## Sheets that contain fluorine: band gap and mean nearest-neighbour distance

The band gap and mean nearest-neighbour distance of 13 sheets that contain fluorine are shown below. They were computed with VASP at the PBE+D3(BJ) level.

| crystal | form | band gap (eV) | mean nearest-neighbour distance (Å) |
|---|---|---|---|
| AgSO3F | single layer | 2.335 | 1.6126 |
| CuAuO4F2 | 2 layers | 1.013 | 1.6299 |
| AgSiF6 | single layer | 0.000 | 1.7635 |
| BiAsN2F2 | single layer | 2.333 | 1.8306 |
| TiSnF8 | 2 layers | 3.712 | 1.8898 |
| VOF | 2 layers | 0.000 | 1.9647 |
| AgF2 | 2 layers | 0.000 | 2.0850 |
| Ti2BrN2F | single layer | 0.603 | 2.1043 |
| ZrPtP2F2 | 2 layers | 0.000 | 2.1546 |
| CdF2 | parallel, F over a deeper F | 3.466 | 2.2798 |
| MoAsF | 2 layers | 0.682 | 2.3156 |
| BaSnF4 | single layer | 4.157 | 2.3465 |
| CaClF | single layer | 3.419 | 2.5099 |

- Of the crystals in the table, CaClF has the largest mean nearest-neighbour distance, at 2.5099 Å. AgSO3F has the smallest, at 1.6126 Å.
- In this table, the mean nearest-neighbour distance and the band gap show no clear relation.
- CdF2 and MoAsF have nearly the same mean nearest-neighbour distance, 2.2798 Å and 2.3156 Å. Their band gap differs clearly, at 3.466 eV and 0.682 eV.